## Computed values: minimum direct gap, ionisation energy and electron affinity of sheets that contain selenium

Below you will find 10 sheets that contain selenium. Their minimum direct gap, ionisation energy and electron affinity were calculated with optB86b-vdW, and VASP was the program used. These calculations start from structures that had already been relaxed with PBE+D3(BJ).

```
crystal	form	minimum direct gap (eV)	ionisation energy (eV)	electron affinity (eV)
W2TeSe3	2 layers	1.274	4.62	3.62
Zr2Se3S	2 layers	0.379	5.77	5.45
BiSbTeSe2	3 layers	0.473	5.42	4.95
ZrHfSe2S2	2 layers	0.429	5.83	5.45
WMoSe4	2 layers	1.312	5.18	4.07
InSe	single layer	1.696	6.16	4.54
GaSe	2 layers	1.481	5.61	4.19
HfSe2	turned 180°, Se over Hf	1.036	6.23	5.72
GeSn3Se8	2 layers	0.375	5.98	5.73
Mo2Se3S	2 layers	1.321	5.56	4.42
```

One trend stands out: when the minimum direct gap is larger, the electron affinity is in most cases smaller. Exceptions do occur, such as InSe compared with W2TeSe3. With 1.696 eV against 1.274 eV, InSe has the larger minimum direct gap, but its electron affinity (4.54 eV) is larger than that of W2TeSe3 (3.62 eV).